Below are the band gap, density and effective electron mass of 16 crystals that contain oxygen. All values were calculated with PBE+D3 using CP2K. Whether all of these crystals can be made is not something these calculations tell us, and some are known only on paper.

| crystal | band gap (eV) | density (g/cm³) | electron mass (mₑ) |
|---|---|---|---|
| Ba2O3 (I4_1md) | 2.9 | 5.45 | 1.43 |
| Si3CO8 (C2) | 6.3 | 2.69 | 0.84 |
| Si2GeSnO8 (P3) | 3.2 | 2.93 | 0.63 |
| As4S3O3 (C2) | 2.1 | 3.48 | 0.61 |
| CO2 (Fddd) | 5.3 | 2.95 | 0.60 |
| SnCO4 (P2_1) | 1.5 | 4.61 | 0.46 |
| NaGaH4O4 (P2/m) | 2.9 | 2.91 | 0.43 |
| SrBiSbO6 (P312) | 1.4 | 5.89 | 0.41 |
| MgGeO3 (Pnma) | 2.5 | 5.01 | 0.35 |
| LuBiO3 (P3m1) | 1.5 | 9.95 | 0.34 |
| Mg4SiSnO8 (F-43m) | 3.0 | 4.09 | 0.32 |
| PbO (Pbcm) | 1.9 | 9.11 | 0.30 |
| SnPbO2 (P4mm) | 0.7 | 7.51 | 0.28 |
| Bi4S3O3 (C2) | 0.5 | 7.67 | 0.25 |
| Cd4SiSnO8 (F-43m) | 0.4 | 6.48 | 0.19 |
| ZnCdSn2O6 (R3) | 0.9 | 6.68 | 0.15 |

At the top end of the band gap column is Si3CO8 (6.3 eV), and at the bottom end is Cd4SiSnO8 (0.4 eV). As a rough rule here, the higher the density, the smaller the band gap. A case that breaks the pattern is LuBiO3 next to Cd4SiSnO8. Its density is higher, 9.95 g/cm³ compared with 6.48 g/cm³, and still its band gap is larger, 1.5 eV compared with 0.4 eV. Likewise, PbO has a higher density than SrBiSbO6 (9.11 g/cm³ and 5.89 g/cm³), while its band gap is larger, with 1.9 eV for PbO and 1.4 eV for SrBiSbO6. Splitting the table, we find a mean band gap of 4.4 eV for the 3 crystals that contain carbon and 1.8 eV for the others. With a density of 2.95 g/cm³ for CO2 and 2.91 g/cm³ for NaGaH4O4, the two are close, yet the band gap is 5.3 eV for CO2 and 2.9 eV for NaGaH4O4.